Below are net spin moments per atom of 9 crystals that contain palladium, calculated with LDA using FLEUR. Before these calculations, all structures had been relaxed with PBE. Unlike the other columns, the mean atomic mass needs no calculation beyond the formula.

```
crystal               net moment per atom (μB)  mean atomic mass (u)
Ni3Pd (R-3m)                             0.554                  70.6
Ni3Pd (I4/mmm)                           0.560                  70.6
FeCoPd (I4mm)                            1.597                  73.7
FeCoPd2 (Pmm2)                           1.327                  81.9
NiPd (WC type)                           0.523                  82.6
CoNiPd2 (P4/mmm)                         0.817                  82.6
FeNiPdPt (Pmmm)                          1.143                 104.0
FeCoNi2Pd2Pt2 (Pmmm)                     0.992                 104.4
FePd2Pt (Fmmm)                           0.962                 115.9
```

Across these crystals, knowing the mean atomic mass says little about the net spin moment per atom. FeCoPd2 and CoNiPd2 have nearly the same mean atomic mass, 81.9 u and 82.6 u, but clearly different net spin moments per atom, 1.327 μB and 0.817 μB.

The 5 crystals that contain iron have a mean net spin moment per atom of 1.204 μB, the others one of 0.614 μB. The largest net spin moment per atom in the table belongs to FeCoPd, at 1.597 μB, and the smallest to NiPd, at 0.523 μB.